The table below listed the ionisation energy, band gap and electron affinity of 8 films with (11-20) faces, all calculated with HSE06@PBE in GPAW 26.7.0. The structures used here had first been relaxed with a different method, PBE.

\begin{tabular}{lrrrrr}
\hline
crystal & crystal structure & film & ionisation energy (eV) & band gap (eV) & electron affinity (eV) \\
\hline
LiHF2(11-20) & R-3m & 6.1 Å & 10.77 & 9.7 & 1.105 \\
BaGeF6(11-20) & R-3m & 11.2 Å & 10.87 & 7.9 & 2.990 \\
Cs2HF(11-20) & R-3m & 6.6 Å & 3.82 & 3.1 & 0.733 \\
AlGaInAs3(11-20) & P3m1 & 4.2 Å & 5.73 & 2.4 & 3.381 \\
BP(11-20) & wurtzite & 8.0 Å & 6.13 & 1.9 & 4.207 \\
Pb2TeSe(11-20) & R-3m & 9.0 Å & 5.10 & 1.5 & 3.603 \\
SiSnC2(11-20) & R3m & 10.0 Å & 5.49 & 1.1 & 4.409 \\
AlGaBiSb(11-20) & – & 9 Å, Bi at the surface & 4.65 & 1.0 & 3.622 \\
\hline
\end{tabular}

The electron affinity was largest for SiSnC2(11-20) and smallest for Cs2HF(11-20), with values of 4.409 eV and 0.733 eV. The table showed a tendency for the band gap to be smaller in crystals whose electron affinity was larger. For LiHF2(11-20) compared with Cs2HF(11-20), the tendency was reversed. The electron affinity was 1.105 eV against 0.733 eV, while the band gap was 9.7 eV against 3.1 eV, so LiHF2(11-20) had the larger electron affinity and still the larger band gap. The 3 crystals that contain fluorine had a mean electron affinity of 1.609 eV, against 3.844 eV for the rest.